# The density, formation energy and mean nearest-neighbour distance of crystals that contain tantalum

The values in the table were not taken from experiment but calculated with SevenNet-l3i5 in SevenNet 0.13.0: they gave the density, formation energy and mean nearest-neighbour distance of 13 crystals that contain tantalum.

```
crystal        structure  density (g/cm³)  formation energy (eV/atom)  mean nearest-neighbour distance (Å)
TaFeSb      half-Heusler             11.3                     −0.2827                               2.5793
Ta2Se5              Cmmm              6.2                     −0.4255                               2.5169
Ta2VWP4             P3m1              9.9                     −0.8186                               2.4673
TaNbN2             P-6m2             11.4                     −1.1499                               2.2378
TaNbN2              Ama2             11.4                     −1.1529                               2.2309
Na3Ta2SbO9         P-3m1              6.2                     −2.2769                               2.1488
Sr2TaBiO6            R-3              7.2                     −2.5452                               2.1465
CaTaO3            I4/mcm              7.1                     −2.8153                               2.1263
ScTaPb2O6           Pmm2              8.6                     −2.3502                               2.0643
TaRuCN            P6_3mc             10.7                     −0.1345                               2.0493
LiTa2AuO6             R3              9.2                     −2.1878                               2.0249
TaNbO4F2            Pmmm              5.0                     −2.7651                               1.9774
YTaO4             Pmn2_1              4.1                     −3.1252                               1.9548
```

The table showed a tendency for the density to be higher in crystals whose formation energy was higher. Comparing Ta2Se5 with LiTa2AuO6 gave a counterexample. The formation energy of Ta2Se5, −0.4255 eV/atom, was higher than that of LiTa2AuO6, −2.1878 eV/atom, whereas its density, 6.2 g/cm³, was lower than the 9.2 g/cm³ found for LiTa2AuO6. We also recorded an exception for TaRuCN against TaNbN2 (P-6m2). With formation energy values of −0.1345 eV/atom and −1.1499 eV/atom, TaRuCN was the one with the higher formation energy, but its density (10.7 g/cm³) was lower than that of TaNbN2 (P-6m2) (11.4 g/cm³). The highest formation energy in the table belonged to TaRuCN, at −0.1345 eV/atom, while YTaO4 had the lowest formation energy, at −3.1252 eV/atom.